Calculated with PET-OMAD-S in UPET, the Poisson's ratio, elastic constant C12, volume per atom and transverse speed of sound of 10 crystals with the rock-salt structure are summarized in the following table.

```
crystal  Poisson's ratio  C12 (GPa)  volume per atom (Å³)  transverse speed of sound (km/s)
LiH               0.1230       12.5                 7.799                              6.67
MgO               0.1919       97.2                 9.384                              5.96
NbN               0.2932      181.5                10.498                              4.46
TaN               0.3203      195.8                10.463                              3.14
KH                0.1951        5.6                22.029                              2.67
InP               0.2962       34.6                20.363                              2.52
LiBr              0.2367       17.8                19.802                              2.29
SnS               0.3213       17.8                23.630                              2.18
RbH               0.2527        7.5                26.109                              1.81
CsH               0.2129        1.8                30.565                              1.35
```

- Among the crystals listed, the largest volume per atom is found for CsH, at 30.565 Å³, while LiH has the smallest, at 7.799 Å³.
- A larger volume per atom mostly goes together with a lower transverse speed of sound.
- Exceptions do occur. KH has a larger volume per atom than LiBr (22.029 Å³ against 19.802 Å³), yet its transverse speed of sound is higher (2.67 km/s against 2.29 km/s).